Results for crystals of two elements: shear modulus and elastic constant C44

Listed below are 12 crystals of two elements together with their shear modulus and elastic constant C44. These quantities were computed with PET-OMAD-S, and the calculations were run in UPET.

```
crystal              shear modulus (GPa)  C44 (GPa)
Li2Cd5 (P4/mbm)                    12.01          5
Nb3Sb (Pm-3n)                      82.95         72
YSn3 (Cu3Au type)                   9.10         27
Pb2Bi (P6_3/mmc)                    3.96          1
TaW3 (R-3m)                        98.95         98
CuS (wurtzite)                     18.12         15
SiSn (P6_3/mmc)                    28.51         26
AgBr (rock salt)                    9.37          6
HfMo2 (cubic Laves)                47.05         51
ZrC (zinc blende)                  42.74         56
W2Ge (I4/mmm)                      83.04         85
Zn4C3 (R-3m)                       22.29         11
```

- The highest elastic constant C44 in the table belongs to TaW3, with 98 GPa. The lowest elastic constant C44 is that of Pb2Bi, with 1 GPa.
- In general, the elastic constant C44 tends to be higher where the shear modulus is higher.
- Zn4C3 and YSn3 do not follow the tendency. The shear modulus is 22.29 GPa for Zn4C3 and 9.10 GPa for YSn3, so higher for Zn4C3, while the elastic constant C44 of Zn4C3 (11 GPa) is lower than that of YSn3 (27 GPa).